Crystals that contain oxygen: calculated volume per atom, elastic constant C12, elastic constant C44 and elastic constant C33

This table collects calculated volume per atom, elastic constant C12, elastic constant C44 and elastic constant C33 for 12 crystals that contain oxygen, obtained with SevenNet-l3i5+D3(BJ) in SevenNet.

| crystal | structure | volume per atom (Å³) | C12 (GPa) | C44 (GPa) | C33 (GPa) |
|---|---|---|---|---|---|
| ZrHfGe2O8 | I-4 | 10.539 | 175 | 71.99 | 308.9 |
| Zr2GeO6 | P-3m1 | 10.591 | 192 | 141.23 | 296.8 |
| ScZrTiTaO8 | I-4 | 10.646 | 145 | 29.83 | 326.1 |
| YScAl2O6 | P-3m1 | 11.106 | 133 | 130.28 | 281.8 |
| Y2Al3GaIn2O12 | R3 | 11.193 | 162 | 73.03 | 228.5 |
| ScGa2InO6 | P-3m1 | 11.441 | 143 | 94.61 | 265.6 |
| AlIn3O6 | R3 | 11.732 | 151 | 70.53 | 230.4 |
| YGa2InO6 | P-3m1 | 12.178 | 125 | 93.84 | 244.9 |
| NaLiTa2O6 | P4/mmm | 12.373 | 74 | 63.94 | 459.5 |
| LaYScAlO6 | R3 | 12.446 | 116 | 51.76 | 219.1 |
| Rb3Ta3B2O12 | P-62m | 13.582 | 120 | 40.98 | 312.9 |
| ZnSnO2 | I4mm | 16.372 | 101 | 11.07 | 118.3 |

A larger volume per atom mostly goes with a lower elastic constant C12 in this table. Compared with YScAl2O6, AlIn3O6 goes against the tendency. Its volume per atom is larger (11.732 Å³ against 11.106 Å³), but its elastic constant C12 is higher (151 GPa against 133 GPa). The tendency likewise fails for Y2Al3GaIn2O12 and ScZrTiTaO8. With 11.193 Å³, Y2Al3GaIn2O12 exceeds ScZrTiTaO8 (10.646 Å³) in volume per atom, yet the elastic constant C12 of Y2Al3GaIn2O12 (162 GPa) is higher than that of ScZrTiTaO8 (145 GPa). Of all entries, ZnSnO2 has the largest volume per atom (16.372 Å³) and ZrHfGe2O8 the smallest volume per atom (10.539 Å³).